Elastic constant C11, longitudinal speed of sound and volume per atom for a set of crystals of space group P4/mmm

This table gives elastic constant C11, longitudinal speed of sound and volume per atom for 9 crystals of space group P4/mmm. None of these values are measured. They come from PET-OMAD-S calculations carried out in UPET.

```json
[
  {"crystal": "KZn4As3", "C11 (GPa)": 90.20, "longitudinal speed of sound (km/s)": 3.358, "volume per atom (Å³)": 21.107},
  {"crystal": "GeSnSe2", "C11 (GPa)": 97.39, "longitudinal speed of sound (km/s)": 4.040, "volume per atom (Å³)": 23.934},
  {"crystal": "LaSc2S4I", "C11 (GPa)": 78.19, "longitudinal speed of sound (km/s)": 4.452, "volume per atom (Å³)": 29.951},
  {"crystal": "GeSnS2", "C11 (GPa)": 104.32, "longitudinal speed of sound (km/s)": 4.619, "volume per atom (Å³)": 21.416},
  {"crystal": "Sc2GaCu", "C11 (GPa)": 153.74, "longitudinal speed of sound (km/s)": 5.141, "volume per atom (Å³)": 17.460},
  {"crystal": "NbRh", "C11 (GPa)": 353.05, "longitudinal speed of sound (km/s)": 5.480, "volume per atom (Å³)": 15.308},
  {"crystal": "MgZr2IN3", "C11 (GPa)": 299.27, "longitudinal speed of sound (km/s)": 5.657, "volume per atom (Å³)": 15.107},
  {"crystal": "Mg2AsH", "C11 (GPa)": 107.45, "longitudinal speed of sound (km/s)": 5.670, "volume per atom (Å³)": 16.028},
  {"crystal": "TiAlN2", "C11 (GPa)": 537.70, "longitudinal speed of sound (km/s)": 9.902, "volume per atom (Å³)": 8.981}
]
```

Crystals with a higher elastic constant C11 mostly have a smaller volume per atom, though this is a tendency and not a strict rule. GeSnSe2 and KZn4As3 go against this trend. GeSnSe2 has the higher elastic constant C11 of the two (97.39 GPa against 90.20 GPa), yet its volume per atom (23.934 Å³) is larger than that of KZn4As3 (21.107 Å³).